This table contains calculated density, shear modulus and lattice parameter c for 9 crystals of space group P2_1 that contain sulfur. Method: PET-OMat-S. Program: UPET 0.3.1.

| crystal | density (g/cm³) | shear modulus (GPa) | c (Å) |
|---|---|---|---|
| Ru2Sb2TeS | 8.1 | 74.09 | 6.53 |
| Co2SbAsS2 | 6.7 | 79.95 | 5.72 |
| Fe2SbAsS2 | 6.6 | 95.54 | 5.91 |
| Co2GeSeS2 | 6.3 | 84.03 | 5.61 |
| Ni2TeCS2 | 5.7 | 31.23 | 5.95 |
| Ni2AsPS2 | 5.4 | 59.94 | 5.63 |
| Ba2SnPbS4 | 4.8 | 13.54 | 6.35 |
| Na5YSe2S2 | 2.7 | 8.87 | 8.12 |
| Na5AlSe2S2 | 2.5 | 7.26 | 7.90 |

Crystals with a higher density tend to have a higher shear modulus. An exception is Ru2Sb2TeS: its density is higher than that of Fe2SbAsS2 (8.1 g/cm³ against 6.6 g/cm³), but its shear modulus is lower (74.09 GPa against 95.54 GPa). Among the 3 crystals that contain antimony, the density averages 7.1 g/cm³. The other crystals average 4.6 g/cm³.